I've put the maximum zone-centre phonon frequency without LO shift, transverse speed of sound and mean nearest-neighbour distance of 10 crystals that contain zirconium into the table below. The figures come from PET-MAD-S 1.6 calculations run in UPET.

```
crystal	structure	max. phonon at Γ, no LO shift (cm⁻¹)	transverse speed of sound (km/s)	mean nearest-neighbour distance (Å)
Zr2SeS	Imm2	295.90	3.6	2.691
ZrVSi2	Pmmm	415.26	3.4	2.653
ZrPdSi2	Pmc2_1	343.98	2.8	2.562
ZrRuSi2	Pmc2_1	402.38	3.6	2.511
ZrTi3Si4	P2_1/m	450.95	4.5	2.499
Zr2Hf2AsC3	R-3m	603.84	3.7	2.353
ZrN	rock salt	475.69	4.3	2.300
Zr4Hf4C3N5	Cm	609.69	3.9	2.276
Zr2HfN3	C2/m	512.22	3.8	2.260
ZrBN2Cl	I-4m2	1695.86	2.9	1.797
```

The maximum zone-centre phonon frequency without LO shift is highest for ZrBN2Cl, at 1695.86 cm⁻¹, and lowest for Zr2SeS, at 295.90 cm⁻¹. Broadly, the higher the maximum zone-centre phonon frequency without LO shift, the smaller the mean nearest-neighbour distance, though the rule is not strict. The trend breaks down for ZrVSi2 and ZrPdSi2. Although ZrVSi2 has the higher maximum zone-centre phonon frequency without LO shift of the two (415.26 cm⁻¹ and 343.98 cm⁻¹), its mean nearest-neighbour distance is larger than that of ZrPdSi2 (2.653 Å and 2.562 Å).